All values in the table are calculated. They cover the surface energy, ionisation energy, minimum direct gap and electron affinity of 6 films that contain germanium and come from PBE runs in VASP.

| crystal | crystal structure | film | surface energy (J/m²) | ionisation energy (eV) | minimum direct gap (eV) | electron affinity (eV) |
|---|---|---|---|---|---|---|
| GeSn2C(11-20) | R3m | 6.0 Å | 0.3 | 4.3 | 0.370 | 4.172 |
| Cu2GeS3(010) | Cc | 11.3 Å | 0.4 | 5.0 | 0.388 | 4.654 |
| CuAgGeSe3(010) | Cm | 8.2 Å | 0.2 | 5.2 | 0.599 | 4.615 |
| CdGeN2(11-20) | R3m | 5.0 Å | 0.7 | 5.2 | 0.653 | 4.891 |
| Si2GeC(100) | Pmn2_1 | 3.4 Å | 0.8 | 4.9 | 1.081 | 4.059 |
| MgGeO3(0001) | R-3 | 13.9 Å | 0.9 | 5.8 | 3.728 | 2.162 |

On the whole, the minimum direct gap is larger where the surface energy is higher. Not every pair fits. GeSn2C(11-20) has a surface energy of 0.3 J/m² and CuAgGeSe3(010) one of 0.2 J/m², yet the minimum direct gap of GeSn2C(11-20) (0.370 eV) is smaller than that of CuAgGeSe3(010) (0.599 eV). The minimum direct gap ranges from 0.370 eV for GeSn2C(11-20) to 3.728 eV for MgGeO3(0001).